This table summarises the entropy at 298 K, elastic constant C11 and linear thermal expansion coefficient at 300 K of 13 crystals that contain tellurium. The values are not measured but were calculated with PBEsol in VASP.

| crystal | structure | entropy at 298 K (J/(K·mol of atoms)) | C11 (GPa) | linear thermal expansion at 300 K (×10⁻⁶/K) |
|---|---|---|---|---|
| KCuTe | P6_3/mmc | 43.10 | 93.5 | 23 |
| Cd3SnTe4 | P4/mmm | 50.20 | 82.4 | 21 |
| CaAgTeF | P4/nmm | 38.09 | 102.0 | 20 |
| InBiTe2 | R-3m | 52.28 | 70.6 | 18 |
| YTe | WC type | 41.35 | 92.2 | 11 |
| HgCdTe2 | R3m | 50.01 | 65.0 | 6 |
| HgZnTe2 | P3m1 | 47.62 | 66.7 | 6 |
| ZnCdHgTe3 | P3m1 | 47.56 | 67.8 | 6 |
| Mg2TeS | P3m1 | 32.97 | 65.0 | 5 |
| CdHgTeSe | R3m | 48.27 | 70.1 | 5 |
| MgCd2Te2Se | P3m1 | 43.16 | 66.2 | 5 |
| MgTe | R3m | 38.62 | 53.1 | 4 |
| Mg2TeSe | I-42d | 36.20 | 52.0 | 4 |

In general, the linear thermal expansion coefficient at 300 K increases with the elastic constant C11, although the correspondence is not strict. CdHgTeSe departs from this tendency. Its elastic constant C11 is higher than that of HgCdTe2 (70.1 GPa against 65.0 GPa), yet its linear thermal expansion coefficient at 300 K is smaller (5 ×10⁻⁶/K against 6 ×10⁻⁶/K). Within this set, the highest elastic constant C11 belongs to CaAgTeF (102.0 GPa), while the lowest elastic constant C11 is found for Mg2TeSe (52.0 GPa). The mean elastic constant C11 is 59.1 GPa among the 4 crystals that contain magnesium and 78.9 GPa among those that do not.